### Maximum atomic spin moments in crystals of three elements

Calculations with MS2 in GPAW gave the maximum atomic spin moments of 18 crystals of three elements. The table shows the results. Before these calculations, the structures were relaxed with a different method, PBEsol. The mean atomic mass comes from the chemical formula, not from the calculations.

| crystal | mean atomic mass (u) | max. spin moment of an atom (μB) |
|---|---|---|
| ZrMnF6 (Fm-3m) | 32.52 | 4.5 |
| CrNF (Cmmm) | 28.33 | 2.5 |
| Ga2CoO4 (spinel) | 37.48 | 2.5 |
| Fe3Co2Ni7 (Pmm2) | 58.02 | 3.0 |
| ZrNiF6 (Fm-3m) | 32.99 | 1.8 |
| AlFe2O4 (spinel) | 28.95 | 3.9 |
| Ga2CuO4 (spinel) | 38.14 | 0.6 |
| MnFeRh2 (Heusler) | 79.15 | 3.6 |
| Rb4MoS4 (P-43m) | 62.90 | 1.4 |
| Fe2PbO4 (Ama2) | 54.70 | 4.0 |
| NbVO4 (P-4m2) | 34.64 | 1.8 |
| FeCoP (Pnma) | 48.58 | 1.7 |
| MnCoP (Pnma) | 48.28 | 2.7 |
| HfFePb (P-62m) | 147.18 | 1.3 |
| Y3FeCu (P6_3/m) | 77.22 | 1.9 |
| HfCrN2 (P4/mmm) | 64.62 | 2.4 |
| InCuF4 (Cmmm) | 42.39 | 0.2 |
| CoCu2Pt (Pmmm) | 95.28 | 2.0 |

Of all crystals here, ZrMnF6 has the largest maximum atomic spin moment, with 4.5 μB. At the other end is InCuF4, with 0.2 μB. Knowing the mean atomic mass of a crystal here says little about its maximum atomic spin moment. Compare Ga2CoO4 and Ga2CuO4. Their mean atomic mass is almost equal, at 37.48 u and 38.14 u. Their maximum atomic spin moment differs, at 2.5 μB and 0.6 μB. We can split the table in two. The 3 crystals that contain manganese average 3.6 μB in maximum atomic spin moment. The others average 2.1 μB.